**Computed mean nearest-neighbour distance and band gap of crystals of space group Fm-3m**

This entry collects mean nearest-neighbour distance and band gap of 9 crystals of space group Fm-3m, each obtained with AM05 in SIESTA.

```
crystal	mean nearest-neighbour distance (Å)	band gap (eV)
Sr2TiSnO6	2.1316	3.1
BaSrTi2O6	2.1368	1.8
K2PtCl6	2.5808	1.7
K2PtBr6	2.7432	1.0
AlAg3	2.7724	0.0
Au3W	2.7794	0.0
LiAg7	2.8607	0.0
K2PtI6	2.9759	0.2
K2InBiI6	3.3655	0.3
```

The band gap decreases steadily through K2PtCl6 1.7 eV, K2PtBr6 1.0 eV, K2PtI6 0.2 eV, where a single element descends its group. As a rule, though not strictly, the band gap falls as the mean nearest-neighbour distance rises in this table.

K2InBiI6 and AlAg3 go against this tendency: K2InBiI6 has the larger mean nearest-neighbour distance (3.3655 Å against 2.7724 Å), yet its band gap is larger (0.3 eV against 0.0 eV). A close mean nearest-neighbour distance, 2.1316 Å against 2.1368 Å, does not give Sr2TiSnO6 and BaSrTi2O6 a close band gap, which is 3.1 eV against 1.8 eV.